## The band gap and mean nearest-neighbour distance of sheets that contain tin

The table lists the band gap and mean nearest-neighbour distance of 10 sheets that contain tin, calculated with PBE+D3(BJ) in VASP 6.6.1.

```
crystal	form	band gap (eV)	mean nearest-neighbour distance (Å)
TaSnSeS3	2 layers	0.00	2.49
CdSnS3	single layer	0.00	2.56
CdGe2SnTe2	single layer	0.00	2.70
ZrSn2Se6	2 layers	0.21	2.70
GeSn3Se7S	single layer	0.48	2.63
TiSn4S10	2 layers	0.63	2.53
Zr2HfSnS8	2 layers	0.83	2.54
SnO2	2 layers	2.28	2.12
ZnSn5O6	single layer	2.61	2.14
ZnSn7O8	single layer	2.67	2.15
```

A larger band gap mostly goes with a smaller mean nearest-neighbour distance. Compared with TaSnSeS3, GeSn3Se7S has a larger band gap, 0.48 eV against 0.00 eV, and nevertheless a larger mean nearest-neighbour distance, 2.63 Å against 2.49 Å.